Calculated mean nearest-neighbour distance and surface energy of films that contain nitrogen

The table below lists the mean nearest-neighbour distance and surface energy of 16 films that contain nitrogen, as calculated with MACE-MPA-0 in MACE.

<table>
<tr><th>crystal</th><th>crystal structure</th><th>film</th><th>mean nearest-neighbour distance (Å)</th><th>surface energy (J/m²)</th></tr>
<tr><td>Ga3AsN2(100)</td><td>Imm2</td><td>3.4 Å</td><td>1.964</td><td>0.37</td></tr>
<tr><td>Al2AsN(010)</td><td>Cm</td><td>3.6 Å</td><td>1.970</td><td>0.42</td></tr>
<tr><td>GaInN2(11-20)</td><td>P3m1</td><td>5.0 Å</td><td>1.956</td><td>1.29</td></tr>
<tr><td>ScBN2(100)</td><td>C2/m</td><td>10.1 Å</td><td>1.657</td><td>1.46</td></tr>
<tr><td>GaN(10-10)</td><td>wurtzite</td><td>11.2 Å</td><td>1.907</td><td>1.50</td></tr>
<tr><td>GaAl3N4(010)</td><td>Cm</td><td>7.8 Å</td><td>1.864</td><td>1.96</td></tr>
<tr><td>ZrTiVN3(11-20)</td><td>P3m1</td><td>7.6 Å</td><td>2.038</td><td>1.98</td></tr>
<tr><td>HfTiN2(11-20)</td><td>P-6m2</td><td>9.1 Å</td><td>2.101</td><td>2.32</td></tr>
<tr><td>WMoN(110)</td><td>Imma</td><td>6.0 Å</td><td>2.030</td><td>2.36</td></tr>
<tr><td>ZrN(110)</td><td>rock salt</td><td>6.4 Å</td><td>2.191</td><td>2.39</td></tr>
<tr><td>Zr4CN3(010)</td><td>C2/m</td><td>4.8 Å</td><td>2.141</td><td>2.50</td></tr>
<tr><td>Ta6CN5(010)</td><td>Amm2</td><td>4.6 Å</td><td>1.987</td><td>2.54</td></tr>
<tr><td>HfTi3N4(010)</td><td>C2/m</td><td>6.1 Å</td><td>2.032</td><td>2.56</td></tr>
<tr><td>Ta2VCN2(010)</td><td>Amm2</td><td>13.4 Å</td><td>1.984</td><td>2.69</td></tr>
<tr><td>Ti2CN(10-10)</td><td>P-3m1</td><td>10.4 Å</td><td>2.097</td><td>2.75</td></tr>
<tr><td>ZrTi2N3(001)</td><td>Immm</td><td>4.6 Å</td><td>2.143</td><td>2.83</td></tr>
</table>

The mean nearest-neighbour distance ranges from 1.657 Å for ScBN2(100) to 2.191 Å for ZrN(110). As a rule, the crystals with the higher surface energy are also those with the larger mean nearest-neighbour distance. This does not hold for Ta2VCN2(010) and HfTiN2(11-20). The surface energy of Ta2VCN2(010) is higher (2.69 J/m² against 2.32 J/m²), but its mean nearest-neighbour distance is smaller (1.984 Å against 2.101 Å).